The table below lists the minimum optical phonon frequency, Debye temperature and bulk modulus of 20 crystals that contain antimony, calculated with PBE in Quantum ESPRESSO 7.5. The mean atomic mass is derived from the formula alone and is included for reference.

| crystal | structure | min. optical phonon at Γ (cm⁻¹) | elastic Debye temperature (K) | bulk modulus (GPa) | mean atomic mass (u) |
|---|---|---|---|---|---|
| CuPtSb | half-Heusler | 128.9 | 88 | 117.6 | 126.80 |
| GaIn2Sb3 | P3m1 | 30.6 | 199 | 38.3 | 110.77 |
| MnPtSb | half-Heusler | 158.6 | 209 | 110.4 | 123.93 |
| AlGaInSb3 | P3m1 | 34.5 | 230 | 43.1 | 96.13 |
| In3SbP2 | I-4m2 | 43.7 | 242 | 50.2 | 88.03 |
| Al2GaInSb4 | P-4m2 | 41.1 | 245 | 44.7 | 90.69 |
| Al3InSb4 | P-43m | 50.2 | 254 | 46.3 | 85.35 |
| Sr4Sb2O | I4/mmm | -43.8 | 256 | 41.5 | 87.14 |
| Al2GaSb2As | Imm2 | 65.2 | 293 | 51.4 | 73.69 |
| RuSb2 | Pnnm | 86.6 | 352 | 116.0 | 114.86 |
| VFeSb | half-Heusler | 211.2 | 364 | 159.6 | 76.18 |
| PbSbAsO6 | P312 | 72.9 | 367 | 100.1 | 55.54 |
| Al3SbAsP | P3m1 | 55.9 | 372 | 63.2 | 51.43 |
| NbFeSb | half-Heusler | 201.1 | 391 | 165.0 | 90.17 |
| Al4SbAsP2 | R3m | 51.7 | 402 | 66.2 | 45.82 |
| Ba2AlSbO6 | P4/mmm | 105.7 | 534 | 135.0 | 51.94 |
| AlB2SbP2 | P3m1 | 97.3 | 567 | 100.6 | 38.72 |
| Li2TaSbO6 | R3 | 157.0 | 591 | 135.8 | 41.26 |
| B3SbAsP | P3m1 | 105.7 | 639 | 123.7 | 43.35 |
| KNaNbSbO6 | F-43m | -41.4 | 667 | 164.2 | 37.27 |

On the whole, the minimum optical phonon frequency tends to rise with the bulk modulus. KNaNbSbO6 and PbSbAsO6 go against this tendency. KNaNbSbO6 has the higher bulk modulus (164.2 GPa against 100.1 GPa), yet its minimum optical phonon frequency is lower (-41.4 cm⁻¹ against 72.9 cm⁻¹). A negative value in the table denotes an imaginary frequency, which indicates that the structure is not stable in this form.